Using SevenNet-l3i5 in SevenNet, we calculated the outward shift of the neighbours and maximum shift of a host atom of 10 point defects in crystals that contain tungsten, and the results are listed below.

```
crystal,crystal structure,defect,mean outward shift of neighbours (Å),max. shift of a host atom (Å)
WMoO6,P4mm,"O vacancy (next to 1 Mo), −1.6% biaxial strain in the (001) plane, cell of 31 atoms",0.62,0.618
WO3,ReO3 type,"O vacancy, cell of 31 atoms",0.09,0.092
Hf4WC5,R-3m,"C vacancy (site 2 of 3), cell of 29 atoms",0.08,0.085
WMo3,P4/mmm,"W-on-Mo antisite (next to 4 Mo and 4 W), cell of 32 atoms",0.01,0.013
Al5CuWMo,P4/mmm,"Mo-on-Al antisite (next to 8 Al and 4 W), cell of 32 atoms",0.00,0.075
AlW2N,P6_3/mmc,"W-on-Al antisite, cell of 32 atoms",0.00,0.226
Ti4Al2WC3,R3m,"W-on-Ti antisite (site 3 of 4), cell of 40 atoms",-0.01,0.043
Ta4Ru3W,I4/mmm,"W vacancy, cell of 31 atoms",-0.05,0.188
TaNbW2,P2/m,"Ta vacancy, cell of 31 atoms",-0.11,0.131
IrRu2WO8,Cmmm,"O vacancy (next to 1 Ir and 2 Ru), cell of 23 atoms",-0.46,0.659
```

There is no obvious link between maximum shift of a host atom and outward shift of the neighbours among these crystals. The 3 crystals that contain molybdenum have a mean outward shift of the neighbours of 0.21 Å. The rest average -0.07 Å. The table spans outward shift of the neighbours values from -0.46 Å for the O vacancy in IrRu2WO8 up to 0.62 Å for the O vacancy in WMoO6.